Crystals that contain lanthanum: formation energy and elastic constant C13

r2SCAN calculations in the unnamed code give the formation energy and elastic constant C13 of the 8 crystals that contain lanthanum listed here.

```
crystal             formation energy (eV/atom)  C13 (GPa)
LaAlGe (I4_1md)                        -0.8062       48.9
LaGaRu (P4/nmm)                        -0.6065       26.0
LaNbSiGeO8 (I-4m2)                     -2.7300      133.1
LaSc2N3 (P-3m1)                        -1.7995       92.7
LaScAl2O6 (P-3m1)                      -3.3595      158.9
LaCd2Ge2 (P-3m1)                       -0.4328       44.0
Ca3La3CdPb (R-3m)                      -0.2747       17.1
La3Te2S (I4/mmm)                       -1.9876       27.7
```

As a rule, where the elastic constant C13 is higher, the formation energy is lower. Against this tendency, LaAlGe has a higher elastic constant C13 than La3Te2S (48.9 GPa against 27.7 GPa) and yet a higher formation energy (-0.8062 eV/atom against -1.9876 eV/atom). The elastic constant C13 ranges from 17.1 GPa for Ca3La3CdPb to 158.9 GPa for LaScAl2O6.